For 8 crystals of three elements, the longitudinal speed of sound, transverse speed of sound and mean nearest-neighbour distance were obtained from MACE-MPA-0 calculations in MACE 0.3.16 and are collected in the following table. No calculation is involved in the mean atomic mass, which is fixed by the formula of each compound.

<table>
<tr><th>crystal</th><th>longitudinal speed of sound (km/s)</th><th>transverse speed of sound (km/s)</th><th>mean atomic mass (u)</th><th>mean nearest-neighbour distance (Å)</th></tr>
<tr><td>MgCuP (Pnma)</td><td>6.0</td><td>3.2</td><td>40</td><td>2.49</td></tr>
<tr><td>CdHg2Te3 (P3m1)</td><td>2.8</td><td>1.4</td><td>149</td><td>2.88</td></tr>
<tr><td>NaBiTe2 (Fdd2)</td><td>2.4</td><td>1.4</td><td>122</td><td>3.04</td></tr>
<tr><td>RhIrO4 (Cmmm)</td><td>5.9</td><td>2.9</td><td>60</td><td>1.98</td></tr>
<tr><td>MnCrO4 (P2_1/m)</td><td>6.3</td><td>3.5</td><td>28</td><td>1.92</td></tr>
<tr><td>GaIn3P4 (P-43m)</td><td>5.0</td><td>2.7</td><td>67</td><td>2.49</td></tr>
<tr><td>Ti3VO8 (C2/m)</td><td>8.8</td><td>4.8</td><td>27</td><td>1.96</td></tr>
<tr><td>Fe6Co5Ni (Pmmm)</td><td>6.4</td><td>3.4</td><td>57</td><td>2.47</td></tr>
</table>

A higher transverse speed of sound is generally accompanied by a lower mean atomic mass, although the trend is not strict. An exception is found for Fe6Co5Ni and MgCuP. The transverse speed of sound of Fe6Co5Ni is higher (3.4 km/s against 3.2 km/s), yet its mean atomic mass is higher (57 u against 40 u). When the crystals are grouped, the 3 that contain oxygen show a mean transverse speed of sound of 3.7 km/s, while the remainder show 2.4 km/s.